# Calculated change in volume per atom, gap between filled and empty levels and maximum atomic spin moment for point defects in crystals that contain bismuth

This table lists the change in volume per atom, gap between filled and empty levels and maximum atomic spin moment of 14 point defects in crystals that contain bismuth, as calculated with PBEsol in the unnamed plane-wave code.

| crystal | crystal structure | defect | change in volume (%) | gap between filled and empty levels (eV) | max. spin moment of an atom (μB) |
|---|---|---|---|---|---|
| Al4Bi2O9 | Pbam | Ge-doped, cell of 30 atoms | −1.01 | 0.505 | 0.17 |
| LaFeBi2O6 | R3 | Cd-doped, cell of 30 atoms | −4.16 | 0.000 | 3.71 |
| BiVO4 | I4_1/amd | P-doped, cell of 36 atoms | 4.27 | 0.504 | 0.38 |
| Bi2O3 | P31c | Ge-doped, cell of 40 atoms | −0.70 | 0.413 | 0.13 |
| Li7BiO6 | R3 | F-doped, cell of 28 atoms | 3.66 | 0.000 | 0.16 |
| GeBi2O5 | Cmc2_1 | Sb-doped, cell of 32 atoms | 3.02 | 0.195 | 0.19 |
| ScFeBi2O6 | R3 | Al-doped, cell of 40 atoms | −1.44 | 0.904 | 3.68 |
| Li3BiS3 | R3c | 25% Pb | 0.06 | 0.000 | 0.10 |
| TaBiO4 | P-1 | Ge-doped, cell of 24 atoms | −0.58 | 0.521 | 0.20 |
| SrBiClO2 | Cmcm | 25% Se | 2.66 | 0.291 | 0.36 |
| La2TiBiO6 | R3 | Sn-doped, cell of 40 atoms | 1.26 | 0.454 | 0.11 |
| AgMo2BiO8 | I-4 | Pb-doped, cell of 48 atoms | 1.69 | 0.000 | 0.07 |
| Bi2SeO2 | I4/mmm | P-doped, cell of 25 atoms | −0.38 | 0.000 | 0.41 |
| BiFeO3 | R3c | Pd-doped, cell of 30 atoms | 0.94 | 0.000 | 3.53 |

With almost equal gap between filled and empty levels (0.505 eV for Ge-doped Al4Bi2O9, 0.504 eV for P-doped BiVO4), the two still differ clearly in change in volume per atom: −1.01 % and 4.27 %. For this set of crystals, gap between filled and empty levels and change in volume per atom vary without any clear connection.